We calculated shear modulus and volume per atom for 18 crystals of space group Cm with PBEsol, running the unnamed code. The values follow.

| crystal | shear modulus (GPa) | volume per atom (Å³) |
|---|---|---|
| AlGaInP3 | 42 | 21.883 |
| Y2Al3SiSn | 55 | 20.421 |
| Al3Ga2InN6 | 99 | 11.532 |
| AlGa3O6 | 78 | 10.224 |
| Al2GaIn3As3P3 | 35 | 24.033 |
| Zr4Si7Ge | 99 | 16.481 |
| AlIn5As2P4 | 32 | 25.326 |
| ZnAlCuSe3 | 29 | 21.671 |
| Al3SbAsP | 37 | 23.878 |
| CdAg2SnTe3S | 14 | 30.244 |
| Al2Ga3InAs4N2 | 48 | 18.739 |
| AlGa2In3As2P4 | 37 | 23.506 |
| CdCu2SnSeS3 | 24 | 21.471 |
| Na2LiTaSe3S | 4 | 38.237 |
| AlGa3Sb3As | 32 | 27.158 |
| CdCu2SiSeO3 | 29 | 13.700 |
| ZnSnTe2 | 20 | 27.473 |
| ZnCdTe2 | 18 | 30.872 |

Volume per atom ranges from 10.224 Å³ for AlGa3O6 to 38.237 Å³ for Na2LiTaSe3S. As a rule, though not in every case, the crystals with a larger volume per atom have a lower shear modulus. AlGaInP3 and CdCu2SiSeO3 go against this tendency. The volume per atom of AlGaInP3 is 21.883 Å³ and that of CdCu2SiSeO3 is 13.700 Å³, but the shear modulus of AlGaInP3, 42 GPa, is higher than that of CdCu2SiSeO3, 29 GPa. For the 3 crystals that contain sulfur, the volume per atom averages 29.984 Å³. The remaining crystals average 21.126 Å³.